Calculated minimum direct gap, electron affinity and ionisation energy are given below for 9 films that contain gallium. All values were obtained with vdW-DF2 using SIESTA. All structures used here had previously been relaxed with PBEsol.

| crystal | crystal structure | film | minimum direct gap (eV) | electron affinity (eV) | ionisation energy (eV) |
|---|---|---|---|---|---|
| GaInP2(110) | I-42d | 6.0 Å | 0.916 | 4.792 | 5.494 |
| GaN(10-10) | wurtzite | 11.0 Å | 1.637 | 4.314 | 5.933 |
| Ga2O3(100) | C2/m | 17.9 Å | 2.166 | 5.246 | 7.401 |
| AlGaInN3(11-20) | P3m1 | 4.9 Å | 0.813 | 4.604 | 5.376 |
| GaAgSe2(110) | I-42d | 4.2 Å | 2.383 | 3.997 | 6.187 |
| GaInN2(11-20) | P3m1 | 10.1 Å | 0.771 | 4.899 | 5.658 |
| GaInSbAs(11-20) | R3m | 4.3 Å | 1.553 | 3.795 | 4.963 |
| Al2Ga2InP5(11-20) | R3m | 5.9 Å | 0.732 | 4.894 | 5.592 |
| InGaZnO4(11-20) | R3m | 6.6 Å | 1.732 | 4.977 | 6.627 |

Where the minimum direct gap is larger, the ionisation energy is usually higher too, although the relation is not strict. The tendency does not hold for GaInSbAs(11-20) and GaInN2(11-20). Although GaInSbAs(11-20) has a larger minimum direct gap (1.553 eV, against 0.771 eV for GaInN2(11-20)), its ionisation energy of 4.963 eV is lower than the 5.658 eV of GaInN2(11-20). The 6 crystals that contain indium have a mean ionisation energy of 5.618 eV. For the remainder the mean is 6.507 eV.